What follows is a table of 15 crystals that contain titanium. The density and volume per atom in it were calculated at the PBEsol level with VASP.

| crystal | structure | density (g/cm³) | volume per atom (Å³) |
|---|---|---|---|
| TiSi3O8 | P3 | 2.033 | 17.70 |
| HfTi2SiS8 | Pmma | 4.037 | 19.15 |
| Ti3GeO8 | Cm | 4.248 | 11.21 |
| TiAlN2 | P4/nmm | 4.823 | 8.85 |
| Ti2AlCu | P2_1/m | 5.196 | 14.88 |
| Ti4BN3 | Pm-3m | 5.245 | 9.67 |
| TiTeO4 | Cmmm | 5.453 | 12.15 |
| Ti5Nb | Pmm2 | 5.527 | 16.64 |
| Ti2CrN3 | Immm | 5.827 | 9.01 |
| Ti3SnO4 | Imm2 | 5.981 | 11.32 |
| ZrTiSiGe | Pmm2 | 6.056 | 16.44 |
| HfTiMo2Si8 | P2 | 6.356 | 14.00 |
| Ti5V3Cr16 | P-43m | 6.703 | 12.63 |
| Ti2VCo2Ge | P-6m2 | 7.163 | 13.03 |
| Ti3Pd5 | P4/mmm | 9.335 | 15.02 |

Sorting by density doesn't put the volume per atom values in any recognisable order for this table. It helps to keep one relation in mind: density equals mean atomic mass over volume per atom. In units of u and Å³, a factor of 1.6605 converts the result to g/cm³.